# Calculated density of states near the Fermi level and change in volume per atom of point defects in crystals that contain silicon

We calculate the density of states near the Fermi level and change in volume per atom of 17 point defects in crystals that contain silicon with PBEsol, using VASP 6.6.1, and collect the values in the table below.

```
crystal,crystal structure,defect,DOS within 0.4 eV of the Fermi level (states/eV per atom),change in volume (%)
Si2Ge3C,P3m1,"Sb-doped, cell of 24 atoms",0.16,3.183
Pd2Si,P-62m,16.7% Bi,0.18,6.010
Si3Pb,P-4m2,"In-doped, cell of 32 atoms",0.20,-0.467
Si3C,P3m1,8.33% N,0.22,0.054
Si3Ge3SnC,Pmm2,"Bi-doped, cell of 32 atoms",0.23,0.731
PtSi,Pnma,12.5% Pd,0.24,-0.323
CoNi2Si6,P-3m1,25% Fe,0.27,-0.272
CaSi2,R-3m,25% Sc,0.27,-4.845
NiPdSi,P-62m,16.7% Ge,0.28,1.160
TiSi2,Cmcm,12.5% Ge,0.29,1.559
TiTaSi2Ge2,C2,25% In,0.30,5.392
Ti3SiC2,P6_3/mmc,25% N,0.34,-1.451
NiSi,P2_13,6.25% Ge,0.37,0.835
Ta5Si3,I4/mcm,8.33% Sb,0.40,1.912
TaIrSi,Pnma,25% Ga,0.41,1.339
CaPd2Si2,I4/mmm,"As-doped, cell of 25 atoms",0.50,0.824
LaCeFe2Si2,P4mm,"Ba-doped, cell of 24 atoms",1.34,2.534
```

The table shows no clear relation between the density of states near the Fermi level and the change in volume per atom. The density of states near the Fermi level ranges from 0.16 states/eV per atom for Sb-doped Si2Ge3C to 1.34 states/eV per atom for Ba-doped LaCeFe2Si2.